## Computed Poisson's ratio, longitudinal speed of sound and transverse speed of sound for crystals of space group R3m

Let me start with what is in the table: 11 crystals of space group R3m and their Poisson's ratio, longitudinal speed of sound and transverse speed of sound, each value from a MACE 0.3.16 calculation with MACE-MPA-0.

```
crystal,Poisson's ratio,longitudinal speed of sound (km/s),transverse speed of sound (km/s)
YTaW3Mo,0.36,4.646,2.199
YInS2,0.26,3.465,1.972
ScAlIn2N4,0.27,7.120,3.996
Al4SbAsP2,0.31,6.172,3.226
Al3Ga5As4P4,0.29,5.757,3.146
Mn4Te2SeS,0.32,3.639,1.863
CaZrPI,0.26,3.998,2.290
TiCrC,0.35,6.439,3.109
YTaWMo3,0.36,4.785,2.237
In5AsP4,0.32,4.630,2.380
Sc3ZnGaCdO8,0.33,6.799,3.408
```

If we look down the longitudinal speed of sound column, ScAlIn2N4 has the highest longitudinal speed of sound, 7.120 km/s, while YInS2 has the lowest longitudinal speed of sound, 3.465 km/s. Broadly, crystals with a higher transverse speed of sound also have a higher longitudinal speed of sound, though not every pair follows this.

Take CaZrPI and YTaW3Mo, though. The transverse speed of sound of CaZrPI is higher, 2.290 km/s to 2.199 km/s, but its longitudinal speed of sound, at 3.998 km/s, is lower than the 4.646 km/s of YTaW3Mo. The 3 crystals that contain aluminium have a mean longitudinal speed of sound of 6.350 km/s, and the rest a mean of 4.800 km/s.